Listed below are the maximum zone-centre phonon frequency without LO shift, density, lattice parameter a and density of states near the Fermi level of 9 crystals with the rock-salt structure. All values are calculated, with PW91 as the method and VASP as the program.

| crystal | max. phonon at Γ, no LO shift (cm⁻¹) | density (g/cm³) | a (Å) | DOS within 0.2 eV of the Fermi level (states/eV per atom) |
|---|---|---|---|---|
| TaN | 376.02 | 14.930 | 4.43 | 0.386 |
| HfN | 486.26 | 13.680 | 4.54 | 0.311 |
| ZrN | 477.13 | 7.188 | 4.60 | 0.338 |
| SnSb | 72.25 | 6.716 | 6.20 | 0.493 |
| GeSn | 125.29 | 6.481 | 5.81 | 0.557 |
| VN | 360.28 | 6.140 | 4.13 | 0.873 |
| SnP | 113.69 | 5.662 | 5.60 | 0.342 |
| TiN | 505.08 | 5.355 | 4.25 | 0.429 |
| ScN | 282.05 | 4.254 | 4.52 | 0.021 |

Among all entries, the lattice parameter a is largest for SnSb, with 6.20 Å, and smallest for VN, with 4.13 Å. In general, the larger the lattice parameter a, the lower the maximum zone-centre phonon frequency without LO shift, with some exceptions. One departure from the trend concerns HfN and VN. With a lattice parameter a of 4.54 Å, HfN lies above VN at 4.13 Å, but its maximum zone-centre phonon frequency without LO shift, 486.26 cm⁻¹, is higher than that of VN, 360.28 cm⁻¹. Taking separately the 3 crystals that contain tin, one obtains a mean lattice parameter a of 5.87 Å. The other crystals give a mean of 4.41 Å.